We report the band gap, ionisation energy and electron affinity of 13 films with (110) faces that contain nitrogen, calculated at the PBE level with Quantum ESPRESSO. The structures used here come from relaxations with PBEsol.

```
crystal,crystal structure,film,band gap (eV),ionisation energy (eV),electron affinity (eV)
Si4PN3O2(110),–,"9 Å, P at the surface",1.948,5.797,3.849
LaVN2F2(110),Imma,10.7 Å,1.520,5.442,3.922
AlN(110),rock salt,15.7 Å,1.244,4.526,3.282
GaAlN2(110),P4/mmm,8.3 Å,1.005,4.310,3.304
Si4AsN3O2(110),–,"9 Å, As at the surface",0.880,5.463,4.584
Sc3AlInN5(110),I4mm,8.9 Å,0.860,3.816,2.956
Si4SbN3O2(110),–,"9 Å, Sb at the surface",0.682,4.928,4.246
YSc4N5(110),C2/m,9.1 Å,0.620,3.426,2.805
Al3P2N(110),–,"12 Å, N at the surface",0.594,4.799,4.206
InN(110),–,"11 Å, In at the surface",0.430,5.213,4.784
YSc2N3(110),I4/mmm,4.6 Å,0.369,2.884,2.515
AlIn2N3(110),–,"11 Å, Al at the surface",0.336,5.237,4.901
In2BN3(110),–,"11 Å, B at the surface",0.148,5.970,5.822
```

Crystals with a higher ionisation energy tend to have a larger electron affinity as well. This does not hold for Si4PN3O2(110) and InN(110): Si4PN3O2(110) has the higher ionisation energy (5.797 eV against 5.213 eV), but its electron affinity is smaller (3.849 eV against 4.784 eV).